Calculations with PBE in Quantum ESPRESSO gave the formation energy and minimum direct gap of 13 crystals of space group C2/m, which are collected in the table below.

<table>
<tr><th>crystal</th><th>formation energy (eV/atom)</th><th>minimum direct gap (eV)</th></tr>
<tr><td>Y2Si2O7</td><td>-3.2169</td><td>4.9</td></tr>
<tr><td>Sr4ScNbO8</td><td>-3.0013</td><td>2.4</td></tr>
<tr><td>K4LiGaF8</td><td>-2.7795</td><td>4.7</td></tr>
<tr><td>Sr2TaGaO6</td><td>-2.7413</td><td>4.2</td></tr>
<tr><td>Mg2SiSn2O8</td><td>-2.0444</td><td>2.5</td></tr>
<tr><td>MgSnO3</td><td>-2.0084</td><td>2.0</td></tr>
<tr><td>MgZnO2</td><td>-1.9833</td><td>2.2</td></tr>
<tr><td>V4Ag2O11</td><td>-1.9256</td><td>0.9</td></tr>
<tr><td>Y2Cl3</td><td>-1.9071</td><td>0.8</td></tr>
<tr><td>Ga4GeO8</td><td>-1.7587</td><td>2.0</td></tr>
<tr><td>Cs2PdI2F4</td><td>-1.7473</td><td>0.6</td></tr>
<tr><td>SnPbO3</td><td>-1.3762</td><td>1.6</td></tr>
<tr><td>KCu7O4</td><td>-0.5004</td><td>0.8</td></tr>
</table>

The formation energy ranged from -3.2169 eV/atom for Y2Si2O7 to -0.5004 eV/atom for KCu7O4. Crystals with a higher formation energy tended to have a smaller minimum direct gap. Compared with Y2Cl3, SnPbO3 had a higher formation energy, -1.3762 eV/atom against -1.9071 eV/atom, and yet a larger minimum direct gap, 1.6 eV against 0.8 eV, contrary to the tendency.